# Minimum optical phonon frequency, mean nearest-neighbour distance and maximum zone-centre phonon frequency without LO shift for crystals of three elements

This table holds minimum optical phonon frequency, mean nearest-neighbour distance and maximum zone-centre phonon frequency without LO shift of 12 crystals of three elements. None of it is measured. I calculated everything with PBEsol in VASP. The mean atomic mass column comes straight from the formula.

```
crystal,structure,min. optical phonon at Γ (cm⁻¹),mean atomic mass (u),mean nearest-neighbour distance (Å),"max. phonon at Γ, no LO shift (cm⁻¹)"
In4Sb3As,P-4m2,36.1,112,2.763,195.40
GaIn2As3,P3m1,39.7,87,2.543,246.33
CoNiSe4,P2/m,94.0,72,2.369,245.34
NiAg5Sn2,Pmmn,36.7,104,2.808,179.25
LiGa2Sn,Heusler,94.8,66,2.962,199.31
SrCu2Si2,I4/mmm,92.4,54,2.564,346.02
RbIBr2,P4/mmm,-31.0,93,2.883,223.50
Cs2SeBr6,Fm-3m,38.6,92,2.844,218.32
B3BiAs2,P3m1,76.8,65,2.100,688.69
Ga4As3P,Amm2,60.2,67,2.405,339.30
Hf3Si3N8,P-6,-107.1,52,1.826,965.66
CuAg2Sn,I-4m2,89.7,99,2.858,166.73
```

The mean nearest-neighbour distance ranges from 1.826 Å for Hf3Si3N8 to 2.962 Å for LiGa2Sn. Crystals with a larger mean nearest-neighbour distance mostly have a lower maximum zone-centre phonon frequency without LO shift. Compare SrCu2Si2 and CoNiSe4. The mean nearest-neighbour distance of SrCu2Si2 is larger (2.564 Å against 2.369 Å), but its maximum zone-centre phonon frequency without LO shift, 346.02 cm⁻¹, is higher than that of CoNiSe4, 245.34 cm⁻¹. Where the table shows a frequency below zero, the mode is imaginary. So the structure, in this form, is not stable.